This screening covers 15 films with (100) faces. For each crystal, the electron affinity and ionisation energy were computed at the r2SCAN level using the unnamed code.

| crystal | crystal structure | film | electron affinity (eV) | ionisation energy (eV) |
|---|---|---|---|---|
| MgZn4O5(100) | C2/m | 13.0 Å | 4.720 | 4.85 |
| Hf2N2O(100) | C2/m | 4.4 Å | 3.095 | 5.04 |
| Sc3GaN4(100) | I4/mmm | 9.0 Å | 2.651 | 3.93 |
| SrHfO3(100) | Pnma | 8.7 Å | 1.941 | 6.04 |
| Mg2Cd2HgTeSe4(100) | C2 | 9.7 Å | 4.528 | 6.09 |
| CdSn4Se5(100) | I4/m | 14.0 Å | 3.837 | 4.33 |
| SnO2(100) | rutile | 12.1 Å | 6.283 | 8.41 |
| CO2(100) | P4_12_12 | 9.9 Å | 3.190 | 8.64 |
| SiO2(100) | P4_32_12 | 5.0 Å | 2.272 | 8.94 |
| WSiO4(100) | Cmmm | 12.7 Å | 5.250 | 5.38 |
| Al2CuAsSe2(100) | I-4m2 | 7.9 Å | 4.252 | 4.41 |
| SnSiO4(100) | I-4 | 10.5 Å | 5.037 | 8.05 |
| Ta2O5(100) | Cmmm | 5.8 Å | 3.576 | 6.36 |
| LaBC(100) | I4mm | 9.9 Å | 1.689 | 2.39 |
| Zn4BeTe2Se3(100) | Imm2 | 4.0 Å | 3.037 | 5.58 |

Within this set, the ionisation energy does not follow the electron affinity in any evident way. The 3 crystals that contain tin have a mean electron affinity of 5.052 eV. For the others, the mean is 3.350 eV. Of all crystals listed, SnO2(100) has the largest electron affinity (6.283 eV). LaBC(100) has the smallest electron affinity (1.689 eV).